Computed bulk modulus, Young's modulus and band gap for crystals that contain gallium

The table below lists the bulk modulus, Young's modulus and band gap of 10 crystals that contain gallium, as calculated with r2SCAN+D3(BJ) in GPAW 26.7.0. The mean atomic mass did not come from the calculations. It was obtained directly from the formula of each crystal.

```
crystal            mean atomic mass (u)  bulk modulus (GPa)  Young's modulus (GPa)  band gap (eV)
GaS (R-3m)                        50.89               38.57                   56.7           1.98
GaS (R3m)                         50.89               37.09                   57.5           1.90
GaInS2 (C2/m)                     62.17               33.15                   48.8           1.57
Ga2SeS (Cm)                       62.62               34.62                   53.1           1.67
GaIn3P4 (Amm2)                    67.26               75.60                   98.8           1.03
GaAs (wurtzite)                   72.32               76.94                  117.2           1.08
Ga2TeSe (Pm)                      86.50               28.45                   43.7           0.89
Ga4Te3S (Cm)                      86.72               26.07                   42.5           0.90
GaIn3Sb2P2 (Amm2)                 89.96               58.72                   74.7           0.00
GaIn3Sb4 (Amm2)                  112.65               47.70                   61.7           0.00
```

Of the crystals in the table, GaAs had the highest bulk modulus, at 76.94 GPa, and Ga4Te3S the lowest, at 26.07 GPa. A higher bulk modulus was usually found in the crystals whose Young's modulus was higher. Compared with GaS (R-3m), GaS (R3m) had a higher Young's modulus, 57.5 GPa against 56.7 GPa, and yet a lower bulk modulus, 37.09 GPa against 38.57 GPa, contrary to the tendency.